Minimum direct gap, ionisation energy and electron affinity of films that contain tellurium

The table lists the minimum direct gap, ionisation energy and electron affinity of 11 films that contain tellurium, calculated with HSE06@PBE in GPAW 26.7.0. The geometries come from an earlier relaxation with PBE.

```
crystal,crystal structure,film,minimum direct gap (eV),ionisation energy (eV),electron affinity (eV)
Rb2TeCl6(111),Fm-3m,12.2 Å,3.6,6.756,3.241
MgCdTe2(11-20),P3m1,4.6 Å,3.2,6.284,3.035
MgZnCdTe3(11-20),P3m1,4.5 Å,3.0,6.066,3.022
Zn4TeSeS2(010),Cm,8.1 Å,3.0,6.383,3.427
ZnCd4Te5(100),Imm2,4.6 Å,2.7,5.868,3.183
KInTe2(101),I4/mcm,5.7 Å,2.6,4.912,2.434
GeSnTeSe(11-20),R3m,8.5 Å,1.2,5.006,3.850
Ge2SnTe2Se(11-20),P3m1,8.5 Å,1.2,5.005,3.929
SnPbTeSe(11-20),R3m,6.7 Å,1.1,4.718,3.883
Cd3Hg3Te2S4(11-20),–,"7 Å, S at the surface",1.1,6.034,4.922
Te5Se(100),P2,11.6 Å,0.9,5.261,4.580
```

The electron affinity mostly decreases as the minimum direct gap increases, so a larger minimum direct gap usually means a smaller electron affinity. Rb2TeCl6(111) and KInTe2(101) run against this tendency. Rb2TeCl6(111) has the larger minimum direct gap of the two (3.6 eV against 2.6 eV), yet its electron affinity is larger (3.241 eV against 2.434 eV). Of all crystals listed, Cd3Hg3Te2S4(11-20) has the largest electron affinity (4.922 eV), while KInTe2(101) has the smallest electron affinity (2.434 eV). A mean electron affinity of 3.934 eV is found for the 5 crystals that contain selenium, while the other crystals average 3.306 eV.